## Band gap and volume per atom of crystals of four elements

Using LDA in GPAW, we computed the band gap and volume per atom of 9 crystals of four elements. The table summarizes what came out. The mean atomic mass follows from the formula, so it does not depend on the method used.

| crystal | band gap (eV) | volume per atom (Å³) | mean atomic mass (u) |
|---|---|---|---|
| Al2GaAs2P (Imm2) | 1.3 | 21.573 | 50.8 |
| AlGaAsP (P3m1) | 1.1 | 21.170 | 50.7 |
| NaAg2PS4 (I-4) | 1.4 | 21.088 | 49.7 |
| GaTlCu2S4 (I-42m) | 0.0 | 19.433 | 66.2 |
| CrWP2I2 (P-6m2) | 0.0 | 18.892 | 91.9 |
| ScZrInCo2 (Cmmm) | 0.0 | 15.757 | 73.8 |
| TiVWC (P6_3mc) | 0.0 | 12.504 | 73.7 |
| HfTa3CN3 (Pm-3m) | 0.0 | 10.559 | 96.9 |
| MnRh3B2C2 (P-6m2) | 0.0 | 9.304 | 51.2 |

In most rows, a larger volume per atom is paired with a larger band gap. Treat this as a tendency, not a rule. Al2GaAs2P and NaAg2PS4 go against this tendency. The volume per atom of Al2GaAs2P (21.573 Å³) is larger than that of NaAg2PS4 (21.088 Å³), yet its band gap (1.3 eV) is smaller than the band gap of NaAg2PS4 (1.4 eV). Group the rows into the 3 crystals that contain carbon and the rest. The first group has a mean volume per atom of 10.789 Å³, the second a mean of 19.652 Å³.

Calculations of this kind do not tell us whether all of these crystals can be made, and some of them exist only on paper.